## Results for point defects in crystals that contain oxygen: maximum atomic spin moment and maximum gap near the Fermi level

For 16 point defects in crystals that contain oxygen, the table gives the maximum atomic spin moment and maximum gap near the Fermi level calculated with PBE in VASP. Structures used here come from an earlier relaxation with r2SCAN.

\begin{tabular}{lrrrr}
\hline
crystal & crystal structure & defect & max. spin moment of an atom (μB) & max. gap near the Fermi level (eV) \\
\hline
TaNb2VO10 & Amm2 & 25\% Ti & 0.210 & 1.4 \\
CaSeO4 & I4\_1/a & F-doped, cell of 24 atoms & 0.220 & 2.6 \\
TiO2 & Pbcn & 12.5\% Ga & 0.180 & 2.3 \\
TeO2 & P4\_12\_12 & F interstitial, cell of 25 atoms & 0.206 & 2.1 \\
ZnCdSiGeO6 & R3 & Ga-doped, cell of 40 atoms & 0.076 & 2.4 \\
WMoO6 & P4cc & N-doped, cell of 32 atoms & 0.441 & 0.4 \\
GaBO3 & R-3c & Ga vacancy, cell of 39 atoms & 0.268 & 4.3 \\
RbCOF3 & P2\_1/c & N-doped, cell of 24 atoms & 0.567 & 3.9 \\
GeO2 & P4\_2/mnm & N-doped, cell of 24 atoms & 0.569 & 0.8 \\
YNbO4 & P2/c & Zr-doped, cell of 24 atoms & 0.592 & 3.2 \\
YAlO3 & R32 & Ge-doped, cell of 40 atoms & 0.310 & 1.9 \\
LaYNb2O8 & C2 & Nb vacancy (site 2 of 2), cell of 23 atoms & 0.345 & 2.5 \\
LuYTa2O8 & C2 & middle pair of N dopants, cell of 24 atoms & 1.013 & 2.3 \\
Zr2HfTiO8 & I-4 & Hf vacancy, cell of 47 atoms & 0.591 & 2.6 \\
Li3AsO4 & Pmn2\_1 & Cl-doped, cell of 32 atoms & 0.245 & 2.6 \\
Ta2O5 & C2/m & 5\% N & 0.503 & 2.0 \\
\hline
\end{tabular}

Across the table, knowing the maximum atomic spin moment of a crystal says little about its maximum gap near the Fermi level. Of all entries, LuYTa2O8 (middle pair of N dopants) has the largest maximum atomic spin moment, at 1.013 μB, and Ga-doped ZnCdSiGeO6 the smallest, at 0.076 μB.